Listed below are the volume per atom, density of states near the Fermi level and density of 15 crystals of space group Pm. All values were calculated with r2SCAN in VASP 6.6.1.

<table>
<tr><th>crystal</th><th>volume per atom (Å³)</th><th>DOS within 0.2 eV of the Fermi level (states/eV per atom)</th><th>density (g/cm³)</th></tr>
<tr><td>TaNb3Si3Ge</td><td>16.3</td><td>0.4</td><td>7.852</td></tr>
<tr><td>Pd3PtGe4</td><td>16.2</td><td>0.3</td><td>10.294</td></tr>
<tr><td>NiPtSiGe</td><td>14.2</td><td>0.3</td><td>10.393</td></tr>
<tr><td>CdAg2Sn</td><td>20.2</td><td>0.2</td><td>9.195</td></tr>
<tr><td>ZrHf2TiSi4</td><td>16.6</td><td>0.2</td><td>7.612</td></tr>
<tr><td>In2Ag2Au3Sb3</td><td>23.2</td><td>0.3</td><td>10.022</td></tr>
<tr><td>Zr2TiNbSi4</td><td>16.3</td><td>0.4</td><td>5.530</td></tr>
<tr><td>NiPt2IrSi4</td><td>14.1</td><td>0.2</td><td>11.088</td></tr>
<tr><td>Ni3PdGe4</td><td>14.0</td><td>0.3</td><td>8.474</td></tr>
<tr><td>Al5CuPt2</td><td>14.6</td><td>0.3</td><td>8.376</td></tr>
<tr><td>Pd4Si3Ge</td><td>15.1</td><td>0.2</td><td>7.989</td></tr>
<tr><td>LaTi3Si4</td><td>17.8</td><td>0.5</td><td>4.597</td></tr>
<tr><td>Zr3TiSi4</td><td>17.0</td><td>0.3</td><td>5.301</td></tr>
<tr><td>Ti3VSi4</td><td>14.3</td><td>0.5</td><td>4.453</td></tr>
<tr><td>ZrHf3Si4</td><td>17.1</td><td>0.2</td><td>8.985</td></tr>
</table>

In2Ag2Au3Sb3 has the largest volume per atom in the table (23.2 Å³), and Ni3PdGe4 has the smallest volume per atom (14.0 Å³). In this set, the volume per atom does not follow the density in any clear way. The density follows as mean atomic mass over volume per atom, where mass in u divided by volume in Å³, times 1.6605, yields g/cm³.